Minimum direct gap and surface energy of films that contain cadmium

So what's in the table: 7 films that contain cadmium, with minimum direct gap and surface energy for each, worked out using AM05 in SIESTA.

\begin{tabular}{lrrrr}
\hline
crystal & crystal structure & film & minimum direct gap (eV) & surface energy (J/m²) \\
\hline
Zn3Cd2S5(11-20) & R3m & 5.9 Å & 2.53 & 0.435 \\
Cd3TeSeS(010) & Cm & 4.3 Å & 2.27 & 0.235 \\
MgCd2HgSe4(010) & Cm & 6.4 Å & 1.70 & 0.343 \\
CdHgTeSe(11-20) & R3m & 6.7 Å & 1.24 & 0.251 \\
Cd2SeS(11-20) & R3m & 8.4 Å & 1.72 & 0.327 \\
HgCdTe2(11-20) & P3m1 & 4.6 Å & 2.28 & 0.187 \\
ZnCd2SeS2(11-20) & P3m1 & 6.2 Å & 2.05 & 0.446 \\
\hline
\end{tabular}

Sorting by surface energy doesn't put minimum direct gap in any recognisable order here. ZnCd2SeS2(11-20) has the highest surface energy here, 0.446 J/m². At the other end is HgCdTe2(11-20), with 0.187 J/m². Take the 3 crystals that contain tellurium: mean surface energy 0.224 J/m². The others: mean surface energy 0.388 J/m².